# Crystals that contain nickel, with calculated net spin moment per atom and formation energy

Values of net spin moment per atom and formation energy for 7 crystals that contain nickel. They were calculated in VASP 6.6.1 with PBE.

\begin{tabular}{lrrr}
\hline
crystal & structure & net moment per atom (μB) & formation energy (eV/atom) \\
\hline
Co10NiAg & P3m1 & 1.45 & 0.098 \\
MnNi2Mo & P4/mmm & 1.00 & 0.000 \\
Fe2CoNi5 & Pmmm & 1.31 & -0.078 \\
Hf2Ti2Mn5Ni3 & P6\_3/mmc & 0.17 & -0.301 \\
TiVAlNi2 & P4\_2/mnm & 0.00 & -0.373 \\
Hf4NiIr & F-43m & 0.00 & -0.561 \\
RbNiP3O9 & R3 & 0.14 & -2.028 \\
\hline
\end{tabular}

Co10NiAg has the highest formation energy in the table, 0.098 eV/atom. RbNiP3O9 has the lowest formation energy, −2.028 eV/atom. The formation energy follows the net spin moment per atom in most cases. A larger net spin moment per atom tends to mean a higher formation energy. RbNiP3O9 goes against this: its net spin moment per atom is larger than that of TiVAlNi2 (0.14 μB against 0.00 μB), yet its formation energy is lower (−2.028 eV/atom against −0.373 eV/atom).

Whether each crystal can be made is not shown by calculations like these. Some may exist only on paper.